The table lists the formation energy, minimum direct gap and density of 8 crystals of space group R32 that contain oxygen, calculated with r2SCAN in the unnamed plane-wave code.

| crystal | formation energy (eV/atom) | minimum direct gap (eV) | density (g/cm³) |
|---|---|---|---|
| ScBiO3 | −2.449 | 2.6 | 7.165 |
| ZrAl2PbO6 | −2.790 | 3.1 | 7.115 |
| KLiTa2O6 | −2.860 | 3.0 | 6.960 |
| LaYO3 | −3.718 | 4.7 | 5.714 |
| BaSc2ZrO6 | −3.474 | 3.6 | 5.209 |
| MgAl2SnO6 | −2.641 | 2.3 | 5.110 |
| AlFeO3 | −2.445 | 1.9 | 4.683 |
| BaSc2TiO6 | −3.318 | 2.6 | 4.681 |

A higher formation energy usually goes together with a smaller minimum direct gap in this table. ZrAl2PbO6 has a higher formation energy than BaSc2TiO6 (−2.790 eV/atom against −3.318 eV/atom), but its minimum direct gap is larger (3.1 eV against 2.6 eV).

Separating the 3 crystals that contain aluminium from the others gives mean formation energies of −2.625 eV/atom and −3.164 eV/atom, respectively. The highest formation energy in the table is that of AlFeO3, −2.445 eV/atom, and the lowest is that of LaYO3, −3.718 eV/atom.